Calculations with HSEsol in VASP 6.6.1 provided the minimum direct gaps of 12 crystals of four elements, which are summarized in the table below. The crystal structures used here had been relaxed beforehand with r2SCAN. Only the mean atomic mass is not a calculated quantity here. It is fixed by the formula.

```json
[
  {"crystal": "Zn5PbTe5S", "structure": "P3m1", "mean atomic mass (u)": 100.35, "minimum direct gap (eV)": 1.230},
  {"crystal": "GaIn2SbAs2", "structure": "Imm2", "mean atomic mass (u)": 95.16, "minimum direct gap (eV)": 0.391},
  {"crystal": "LuZnCuAs2", "structure": "P3m1", "mean atomic mass (u)": 90.75, "minimum direct gap (eV)": 1.228},
  {"crystal": "Al4InSb4P", "structure": "I-4", "mean atomic mass (u)": 74.08, "minimum direct gap (eV)": 1.946},
  {"crystal": "ScTaPb2O6", "structure": "Pmm2", "mean atomic mass (u)": 73.63, "minimum direct gap (eV)": 3.730},
  {"crystal": "CsScHf2O6", "structure": "Amm2", "mean atomic mass (u)": 63.08, "minimum direct gap (eV)": 5.545},
  {"crystal": "AlGa2As2P", "structure": "Imm2", "mean atomic mass (u)": 57.87, "minimum direct gap (eV)": 2.138},
  {"crystal": "KTi2BiO6", "structure": "I-42m", "mean atomic mass (u)": 43.98, "minimum direct gap (eV)": 3.550},
  {"crystal": "BaTiFe2O6", "structure": "R3", "mean atomic mass (u)": 39.29, "minimum direct gap (eV)": 3.086},
  {"crystal": "MgHfAl2O6", "structure": "R32", "mean atomic mass (u)": 35.28, "minimum direct gap (eV)": 5.359},
  {"crystal": "Zr2SiGeO8", "structure": "C2/m", "mean atomic mass (u)": 34.26, "minimum direct gap (eV)": 2.882},
  {"crystal": "Al2SiGeO7", "structure": "Cm", "mean atomic mass (u)": 24.24, "minimum direct gap (eV)": 5.583}
]
```

At the upper end of the minimum direct gap column stands Al2SiGeO7 with 5.583 eV. At the lower end stands GaIn2SbAs2 with 0.391 eV. When the crystals are compared pairwise, the one with the larger minimum direct gap mostly has the lower mean atomic mass. An exception is found in CsScHf2O6 and Zr2SiGeO8. The minimum direct gap is 5.545 eV for CsScHf2O6 and 2.882 eV for Zr2SiGeO8, so CsScHf2O6 has the larger minimum direct gap, while its mean atomic mass, 63.08 u, is higher than that of Zr2SiGeO8, 34.26 u.